Calculations with LDA in SIESTA supply the volume per atom and density of states near the Fermi level of 11 crystals that contain gallium, and these values make up the table below. The mean atomic mass in the table is not a result of the calculations. It follows directly from the chemical formula.

| crystal | structure | volume per atom (Å³) | DOS within 0.2 eV of the Fermi level (states/eV per atom) | mean atomic mass (u) |
|---|---|---|---|---|
| LiGa | Fd-3m | 14.052 | 0.172 | 38 |
| Ga4Sb3N | P-4m2 | 22.975 | 0.212 | 82 |
| LiGa2Pd | Heusler | 13.719 | 0.223 | 63 |
| Ga4SbAsP4 | R3m | 22.061 | 0.298 | 60 |
| GaAuS2 | P-6m2 | 21.855 | 0.303 | 83 |
| ZnGa2 | fluorite | 17.488 | 0.323 | 68 |
| NbGa2 | P6/mmm | 15.390 | 0.487 | 77 |
| GaIn2P3 | P-3m1 | 18.929 | 0.490 | 65 |
| NaGaS2 | P-6m2 | 22.759 | 0.552 | 39 |
| Mn6GaSnC2 | P4/mmm | 10.782 | 0.788 | 54 |
| GaTe | zinc blende | 34.170 | 0.881 | 99 |

No consistent connection between the mean atomic mass and the density of states near the Fermi level can be discerned in these data. The density of states near the Fermi level ranges from 0.172 states/eV per atom for LiGa to 0.881 states/eV per atom for GaTe. Volumes calculated with LDA tend to be slightly smaller than measured ones, so the densities are slightly too high.